The table below gives density and volume per atom for 15 crystals of space group Cm that contain phosphorus. All values were obtained from MACE-MPA-0 calculations carried out in MACE.

| crystal | density (g/cm³) | volume per atom (Å³) |
|---|---|---|
| In4AsP3 | 4.8 | 27.3 |
| Al5Sb2As2P | 3.7 | 25.0 |
| Al3Ga2As3P2 | 3.8 | 22.3 |
| Al2Ga2InP5 | 3.5 | 21.9 |
| AlGa5AsP5 | 3.9 | 21.2 |
| Ga6AsP5 | 4.2 | 21.1 |
| V5P4Br4 | 4.5 | 19.9 |
| Al2InBP4 | 3.2 | 19.8 |
| Ga3AsPN | 4.9 | 18.5 |
| Ga3InAsPN2 | 5.4 | 17.6 |
| TaNb2AsP2 | 8.6 | 16.2 |
| ReWP4 | 9.5 | 14.3 |
| AlB3P4 | 2.8 | 13.4 |
| GaPN2O | 3.9 | 12.2 |
| B5AsP2N2 | 3.7 | 9.8 |

Of all entries, In4AsP3 shows the largest volume per atom and B5AsP2N2 the smallest, at 27.3 Å³ and 9.8 Å³ respectively. For these crystals, knowing the density says little about the volume per atom. The densities discussed here are obtained by dividing the mean atomic mass, in u, by the volume per atom, in Å³, and multiplying by 1.6605 to express the result in g/cm³. The 4 crystals that contain nitrogen have a mean volume per atom of 14.5 Å³, the others one of 20.2 Å³.